We calculated the lattice parameter a and net spin moment per atom of 19 crystals of space group P3m1 with rev-vdW-DF2, using VASP, and collected the results in the table.

```
crystal	a (Å)	net moment per atom (μB)
VSn2SeS5	3.5848	0.114
VWSe2S2	3.2479	0.128
V4Ge3Sn2C3	3.1902	0.221
InFeTeSe	4.1724	0.532
VSnTe3Se	3.6429	0.164
Re4Te5Se3	3.5528	0.059
ReMoSeS3	3.2367	0.072
CrSeS	3.3909	0.711
VPbAsN	3.2489	0.256
VPtSnSe6	3.7191	0.137
VW3Te4Se4	3.4227	0.069
ReWTeSe3	3.4130	0.054
TiVSe3S	3.4048	0.157
MnGeBi2Te5	4.2975	0.556
TiMo3Te3S5	3.2743	0.030
TiSnPbC	3.4313	0.172
VSn3SeS7	3.6222	0.086
Zr2HfVO8	3.1960	0.083
NbVSe2S2	3.3411	0.128
```

Among these crystals, TiMo3Te3S5 has the smallest net spin moment per atom (0.030 μB) and CrSeS the largest (0.711 μB). Sorting by lattice parameter a does not sort the crystals by net spin moment per atom in any clear way, so the two seem unrelated in this table. CrSeS and VW3Te4Se4 have nearly the same lattice parameter a (3.3909 Å and 3.4227 Å), but their net spin moment per atom differs clearly: 0.711 μB against 0.069 μB.